The table below collects the shear modulus and mean nearest-neighbour distance of 14 crystals of space group R3m that contain arsenic, all of which were calculated with PET-OMat-S in UPET 0.3.1.

```
crystal       shear modulus (GPa)  mean nearest-neighbour distance (Å)
B12AsP                      163.6                                1.778
Ga8SbAs2P5                   40.7                                2.413
ZnAlAsS                      35.9                                2.380
Ga7Sb2As2P3                  35.9                                2.463
Al2In3AsP4                   34.2                                2.468
AlInAs2                      30.8                                2.528
AlGa4Sb3As2                  30.2                                2.571
Ga4InSb3As2                  28.3                                2.590
In7As5P2                     27.3                                2.636
GaIn6SbAs6                   25.9                                2.654
In5SbAs3P                    23.5                                2.670
GaIn3Sb2As2                  22.0                                2.689
CrCuAsI                      17.6                                2.450
NaSc3HgSbAs3                 11.9                                2.731
```

The highest shear modulus in the table is found for B12AsP, namely 163.6 GPa, and the lowest for NaSc3HgSbAs3, namely 11.9 GPa. Looking across the table, the mean nearest-neighbour distance is mostly smaller where the shear modulus is higher, even if this does not hold for every pair of crystals. The comparison between Ga4InSb3As2 and CrCuAsI does not fit this picture. The shear modulus of Ga4InSb3As2 is 28.3 GPa, higher than the 17.6 GPa of CrCuAsI, but the mean nearest-neighbour distance of Ga4InSb3As2 is larger, at 2.590 Å compared with 2.450 Å.

Whether all of these crystals can be prepared is not something these calculations reveal, and several of them exist so far only on paper.